## Computed band gaps for crystals of four elements

The table below lists the band gaps of 8 crystals of four elements, as calculated with HSE06@PBE in GPAW. Structural relaxation had been carried out in advance with PBEsol, and the resulting geometries were used as given. It should be stated that the mean atomic mass follows from the formula alone and is not a calculated quantity.

| crystal | structure | band gap (eV) | mean atomic mass (u) |
|---|---|---|---|
| BaCaZr2O6 | P4/mmm | 5.1 | 46 |
| Ba2WMoO8 | I-4 | 5.9 | 57 |
| Ba2SrTeO6 | R-3 | 5.2 | 59 |
| BaZr2PbO6 | Pmm2 | 4.9 | 62 |
| LaLuMgS4 | I4mm | 2.9 | 67 |
| Ga2In2AsP3 | Pmm2 | 1.3 | 67 |
| BaSrI2F2 | P2_1/m | 5.1 | 86 |
| Al3Ga2InSb6 | Cm | 1.0 | 89 |

The table shows a tendency for the mean atomic mass to decrease as the band gap increases, though not without exceptions. One departure from the trend concerns Ba2SrTeO6 and BaCaZr2O6. With a band gap of 5.2 eV, Ba2SrTeO6 lies above BaCaZr2O6 at 5.1 eV, but its mean atomic mass, 59 u, is higher than that of BaCaZr2O6, 46 u.